The lattice parameter a, Poisson's ratio, transverse speed of sound and lattice parameter b given here for 15 crystals of space group P1 that contain tin come from PET-OMAD-S calculations in UPET.

```
crystal,a (Å),Poisson's ratio,transverse speed of sound (km/s),b (Å)
Cu2Au3Sn,5.00,0.43,1.128,5.1241
Mg4Si2GeSnN8,5.13,0.27,4.552,5.5061
Cd4Si2GeSnN8,5.43,0.31,3.260,5.5808
Si8GeSn,5.56,0.27,3.684,6.7985
ZnHgSnSeS3,5.63,0.26,1.786,5.6535
ZnHgSnSe3S,5.73,0.26,1.698,5.7514
HfSi2Ge2SnN8,5.79,0.28,3.594,5.8336
Si4SnC,6.39,0.27,3.766,6.3966
Si8Ge2SnC,6.54,0.27,3.689,6.5498
Si22GeSn,6.71,0.26,4.145,7.7572
Si10Ge5Sn,6.81,0.26,3.435,7.8670
Si5GeSn2,7.01,0.28,2.978,8.1005
In2CdSnAs3P,7.37,0.30,2.180,7.3748
Zn2SnPbSb2As2,7.50,0.32,1.759,7.5158
Ge2SnPbBi4Te10,7.52,0.27,1.500,7.5766
```

The largest lattice parameter a belongs to Ge2SnPbBi4Te10 (7.52 Å), the smallest lattice parameter a to Cu2Au3Sn (5.00 Å). Crystals with a larger lattice parameter b mostly have a larger lattice parameter a. Si8GeSn and HfSi2Ge2SnN8 run against the tendency. Si8GeSn has the larger lattice parameter b, 6.7985 Å against 5.8336 Å, yet the smaller lattice parameter a, 5.56 Å against 5.79 Å. Crystals that contain nitrogen (3 in the table) average 5.45 Å in lattice parameter a, the remaining ones 6.48 Å.